I ran PBE calculations in Quantum ESPRESSO on 11 point defects in crystals that contain rubidium, and the table below collects their distance to the site's neighbours and change in volume per atom.

\begin{tabular}{lrrrr}
\hline
crystal & crystal structure & defect & mean distance to neighbours (Å) & change in volume (\%) \\
\hline
RbKIBr & P4/mmm & 25\% Ba & 3.38 & 3.7 \\
Rb3Mn2Cl7 & I4/mmm & 7.14\% O & 1.88 & -4.2 \\
RbC8 & P6/mmm & 12.5\% N & 1.43 & -0.9 \\
Rb2TeS & P3 & Bi-doped, cell of 36 atoms & 2.57 & 0.7 \\
RbLi2H3 & P-3m1 & 25\% Mg & 2.21 & 4.2 \\
RbKAl2Ge2O8 & P3 & 12.5\% H & 1.97 & 6.4 \\
RbKPt4Se6 & R3m & Ir-doped, cell of 24 atoms & 2.53 & -0.2 \\
Rb & bcc & Ba-doped, cell of 32 atoms & 4.87 & -1.0 \\
RbCl & R-3m & S-doped, +1\% biaxial strain in the (111) plane, cell of 32 atoms & 3.50 & 0.3 \\
RbAu3Se2 & P-3m1 & Bi-doped, cell of 36 atoms & 2.74 & -0.5 \\
RbBr & rock salt & 25\% S & 3.48 & -1.9 \\
\hline
\end{tabular}

Across this table, knowing the change in volume per atom says little about the distance to the site's neighbours.